# Computed volume per atom and density across crystals of three elements

For 19 crystals of three elements, volume per atom and density were calculated with VASP at the PBE level, and the results are collected below. As for the mean atomic mass, it is given by the formula rather than computed.

| crystal | volume per atom (Å³) | density (g/cm³) | mean atomic mass (u) |
|---|---|---|---|
| VAl3N4 (Pm-3m) | 8.6 | 4.55 | 23.5 |
| Li4Al2Mo (P4/mmm) | 19.9 | 2.12 | 25.4 |
| Mg3Zn2O5 (I4/mmm) | 9.8 | 4.79 | 28.4 |
| YAl2N3 (I4/mmm) | 16.7 | 3.07 | 30.8 |
| Mg3SnO4 (P4/nmm) | 11.7 | 4.54 | 32.0 |
| K2BaH3 (P-3m1) | 23.8 | 2.54 | 36.4 |
| Co3NiSi8 (P4/mmm) | 12.9 | 4.94 | 38.3 |
| Sr2SnB6 (Fm-3m) | 14.2 | 4.67 | 39.9 |
| NiSbO4 (F-43m) | 10.6 | 6.36 | 40.7 |
| Be3Cd2S (R-3m) | 14.6 | 5.40 | 47.3 |
| CsLiSi2 (I4mm) | 38.9 | 2.09 | 49.0 |
| Zr2Si2C (P-3m1) | 15.9 | 5.24 | 50.1 |
| ScGa3Te (P6/mmm) | 30.3 | 4.19 | 76.3 |
| Lu2Al3S (P6/mmm) | 22.5 | 5.69 | 77.2 |
| SiTe4H (R-3m) | 23.5 | 6.35 | 89.9 |
| ZrPt2Cl3 (P-3m1) | 19.4 | 8.38 | 98.0 |
| BeTe6Br (Fm-3m) | 26.4 | 6.71 | 106.8 |
| Cs4ErTe (P6/mmm) | 54.1 | 4.22 | 137.8 |
| BaTl3B (P6_3/mmc) | 30.0 | 8.42 | 152.3 |

Ranked by volume per atom, Cs4ErTe stands at the top with 54.1 Å³ and VAl3N4 at the bottom with 8.6 Å³. Crystals with a higher mean atomic mass mostly have a larger volume per atom as well, though not in every case. The trend does not hold for NiSbO4 and Li4Al2Mo. Although NiSbO4 has the higher mean atomic mass (40.7 u against 25.4 u), its volume per atom is smaller: 10.6 Å³ against 19.9 Å³. The 4 crystals that contain tellurium have a mean volume per atom of 33.6 Å³, and the others one of 18.0 Å³.